## Results for crystals of space group C2/m: minimum optical phonon frequency and Poisson's ratio

The table lists minimum optical phonon frequency and Poisson's ratio for 19 crystals of space group C2/m, calculated with PET-OMat-S+D3(BJ) in UPET 0.3.1.

\begin{tabular}{lrr}
\hline
crystal & min. optical phonon at Γ (cm⁻¹) & Poisson's ratio \\
\hline
ScAl5N6 & 251.25 & 0.212 \\
LaSc6InN8 & -195.65 & 0.237 \\
ScAlInN3 & 122.04 & 0.244 \\
GaInSe2 & 38.44 & 0.246 \\
Sb6Te8S & 35.15 & 0.253 \\
YAlInN3 & 108.01 & 0.254 \\
PtSnSe2S2 & 79.23 & 0.260 \\
TiGeTe6 & 23.14 & 0.265 \\
Bi2Sb4Te6Se3 & 34.40 & 0.265 \\
Mg2SnBr6 & 38.84 & 0.266 \\
Sb4Te3Se3 & 53.23 & 0.276 \\
K2MgFeF6 & 97.77 & 0.279 \\
Sb4Te5Se & 44.87 & 0.282 \\
ZrHfN2Cl2 & 111.74 & 0.296 \\
GeSn2Se6 & 50.68 & 0.298 \\
InAgCl4 & 31.50 & 0.301 \\
InS & 44.73 & 0.308 \\
AlAgCl4 & 45.24 & 0.332 \\
ZrSnN2Cl2 & 52.34 & 0.350 \\
\hline
\end{tabular}

Of all the entries, ZrSnN2Cl2 reaches the highest Poisson's ratio and ScAl5N6 the lowest, with 0.350 and 0.212 respectively. Sorting the crystals by Poisson's ratio does not bring any clear order into their minimum optical phonon frequencies. Separating the table into crystals that contain chlorine and those that do not gives mean Poisson's ratios of 0.320 for the 4 in the first group and 0.263 for the rest.

The phonon frequencies are tabulated below. Negative values in the table represent imaginary frequencies, so a structure that shows them is not stable as given.